For 14 films that contain ruthenium we calculated the mean nearest-neighbour distance, surface energy, work function and density of states near the Fermi level with r2SCAN in the unnamed code, and the table collects those values.

```json
[
  {"crystal": "Ta5RuW4(110)", "crystal structure": "P4/mmm", "film": "6.8 Å", "mean nearest-neighbour distance (Å)": 2.71, "surface energy (J/m²)": 3.176, "work function (eV)": 4.8, "DOS within 0.2 eV of the Fermi level (states/eV per atom)": 0.966},
  {"crystal": "Ti4AlRu5(101)", "crystal structure": "P4/mmm", "film": "11.9 Å", "mean nearest-neighbour distance (Å)": 2.52, "surface energy (J/m²)": 3.109, "work function (eV)": 3.5, "DOS within 0.2 eV of the Fermi level (states/eV per atom)": 0.353},
  {"crystal": "PtRu2(010)", "crystal structure": "Immm", "film": "3.8 Å", "mean nearest-neighbour distance (Å)": 2.55, "surface energy (J/m²)": 2.948, "work function (eV)": 5.2, "DOS within 0.2 eV of the Fermi level (states/eV per atom)": 1.679},
  {"crystal": "Al3Ru4Mo(100)", "crystal structure": "I4/mmm", "film": "8.5 Å", "mean nearest-neighbour distance (Å)": 2.54, "surface energy (J/m²)": 2.629, "work function (eV)": 4.9, "DOS within 0.2 eV of the Fermi level (states/eV per atom)": 0.660},
  {"crystal": "TiAlRu2(110)", "crystal structure": "P4/mmm", "film": "8.5 Å", "mean nearest-neighbour distance (Å)": 2.57, "surface energy (J/m²)": 2.589, "work function (eV)": 4.6, "DOS within 0.2 eV of the Fermi level (states/eV per atom)": 0.580},
  {"crystal": "Al2RhRu(110)", "crystal structure": "P4/mmm", "film": "4.2 Å", "mean nearest-neighbour distance (Å)": 2.53, "surface energy (J/m²)": 2.484, "work function (eV)": 4.8, "DOS within 0.2 eV of the Fermi level (states/eV per atom)": 0.774},
  {"crystal": "Al3NiRu(100)", "crystal structure": "I4mm", "film": "6.1 Å", "mean nearest-neighbour distance (Å)": 2.43, "surface energy (J/m²)": 2.450, "work function (eV)": 4.0, "DOS within 0.2 eV of the Fermi level (states/eV per atom)": 0.459},
  {"crystal": "Pt3Ru2(10-11)", "crystal structure": "R-3m", "film": "9.4 Å", "mean nearest-neighbour distance (Å)": 2.63, "surface energy (J/m²)": 2.433, "work function (eV)": 5.1, "DOS within 0.2 eV of the Fermi level (states/eV per atom)": 1.268},
  {"crystal": "RuWN(100)", "crystal structure": "P4/nmm", "film": "4.2 Å", "mean nearest-neighbour distance (Å)": 2.00, "surface energy (J/m²)": 2.272, "work function (eV)": 4.7, "DOS within 0.2 eV of the Fermi level (states/eV per atom)": 0.627},
  {"crystal": "RuOsB4(110)", "crystal structure": "Pmm2", "film": "12.2 Å", "mean nearest-neighbour distance (Å)": 1.91, "surface energy (J/m²)": 2.161, "work function (eV)": 5.4, "DOS within 0.2 eV of the Fermi level (states/eV per atom)": 0.287},
  {"crystal": "ZrRu(110)", "crystal structure": "CsCl type", "film": "4.6 Å", "mean nearest-neighbour distance (Å)": 2.64, "surface energy (J/m²)": 2.099, "work function (eV)": 4.1, "DOS within 0.2 eV of the Fermi level (states/eV per atom)": 0.625},
  {"crystal": "RuSi(110)", "crystal structure": "CsCl type", "film": "8.2 Å", "mean nearest-neighbour distance (Å)": 2.47, "surface energy (J/m²)": 1.727, "work function (eV)": 4.9, "DOS within 0.2 eV of the Fermi level (states/eV per atom)": 0.380},
  {"crystal": "RuWO4(100)", "crystal structure": "Cmmm", "film": "13.6 Å", "mean nearest-neighbour distance (Å)": 1.91, "surface energy (J/m²)": 1.537, "work function (eV)": 5.8, "DOS within 0.2 eV of the Fermi level (states/eV per atom)": 0.555},
  {"crystal": "NiRuSi4(101)", "crystal structure": "P4/mmm", "film": "6.4 Å", "mean nearest-neighbour distance (Å)": 2.30, "surface energy (J/m²)": 1.205, "work function (eV)": 5.1, "DOS within 0.2 eV of the Fermi level (states/eV per atom)": 0.375}
]
```

So mean nearest-neighbour distance and density of states near the Fermi level tend to rise together, and a larger mean nearest-neighbour distance generally means a higher density of states near the Fermi level. Not every crystal fits, though. Ti4AlRu5(101) has a mean nearest-neighbour distance of 2.52 Å against 2.00 Å for RuWN(100), but its density of states near the Fermi level, at 0.353 states/eV per atom, is lower than the 0.627 states/eV per atom of RuWN(100). There is another exception in TiAlRu2(110) and Al2RhRu(110). Of the two, TiAlRu2(110) has the larger mean nearest-neighbour distance, 2.57 Å against 2.53 Å, yet its density of states near the Fermi level is lower than that of Al2RhRu(110): 0.580 states/eV per atom compared with 0.774 states/eV per atom. The density of states near the Fermi level spans from 0.287 states/eV per atom for RuOsB4(110) up to 1.679 states/eV per atom for PtRu2(010). For PtRu2(010) and Al3Ru4Mo(100) the mean nearest-neighbour distance hardly differs (2.55 Å and 2.54 Å), while the density of states near the Fermi level clearly does (1.679 states/eV per atom and 0.660 states/eV per atom).